### Computed minimum direct gaps for crystals of space group P3m1

For 11 crystals of space group P3m1, the minimum direct gaps were obtained from HSE06@PBE calculations in GPAW and are collected in the following table. Prior to these calculations, all structures were relaxed at the rVV10 level. The mean atomic mass was obtained from the formula and not from the calculations.

| crystal | mean atomic mass (u) | minimum direct gap (eV) |
|---|---|---|
| Pb3I5Br | 148 | 2.75 |
| Ge3I5Br | 104 | 2.39 |
| ZrSeS | 67 | 2.33 |
| Sn3I5Br | 119 | 2.19 |
| MgPbSe2 | 97 | 2.17 |
| HfZnGe2O5 | 52 | 2.05 |
| SnSeS | 77 | 1.55 |
| HgPbSe2 | 141 | 1.29 |
| InGe2SbS5 | 60 | 1.21 |
| InGe2SbSe5 | 86 | 0.95 |
| InGe2SbTe5 | 113 | 0.77 |

The largest minimum direct gap in the table is found for Pb3I5Br (2.75 eV), and the smallest for InGe2SbTe5 (0.77 eV). For the crystals in the table, the mean atomic mass gives no clear indication of the minimum direct gap. The minimum direct gap falls consistently along the series InGe2SbS5 1.21 eV, InGe2SbSe5 0.95 eV, InGe2SbTe5 0.77 eV, in which one element is exchanged for the one below it in the same group. When the crystals are grouped, the 3 that contain indium show a mean minimum direct gap of 0.98 eV, while the remainder show 2.09 eV.